# Results for crystals that contain tantalum: formation energy and volume per atom

VASP 6.6.1 was used with PBEsol to calculate the formation energy and volume per atom of 12 crystals that contain tantalum. The table gives the results. Unlike the other columns, the mean atomic mass is fixed by the formula. It was not calculated.

```
crystal        structure  formation energy (eV/atom)  mean atomic mass (u)  volume per atom (Å³)
TaSi2Ge3            P3m1                      0.4504                  75.8                  22.3
ZrTa5Ge3C3          P3m1                      0.1443                 104.2                  16.9
ScTaP2             P-6m2                     -1.0821                  72.0                  16.7
Ta4NbVN6             P-6                     -1.3135                  79.3                  10.9
TaNb                R-3m                      0.3078                 136.9                  18.0
TiTa2Nb2N5          R-3m                     -1.3171                  66.6                  10.3
Hf4TaNb2C7            Cm                     -0.8995                  83.2                  11.6
HfTaSi2           P2_1/m                     -0.6812                 103.9                  15.8
TaW3C2N2            Pmm2                     -0.5765                  98.1                  10.3
HfTiTa4Nb4C10       P2/m                     -0.7287                  72.1                  11.0
TaAsO4              Cmmm                     -2.0447                  53.3                  12.0
Ta3Si              Pm-3n                     -0.3034                 142.7                  16.3
```

The crystals that contain nitrogen number 3. They have a mean volume per atom of 10.5 Å³. For the rest it is 15.6 Å³. Crystals with a higher formation energy mostly have a larger volume per atom as well. TaW3C2N2 and TaAsO4 break the tendency. With -0.5765 eV/atom, the formation energy of TaW3C2N2 is higher than the -2.0447 eV/atom of TaAsO4. Its volume per atom, 10.3 Å³, is smaller than the 12.0 Å³ of TaAsO4.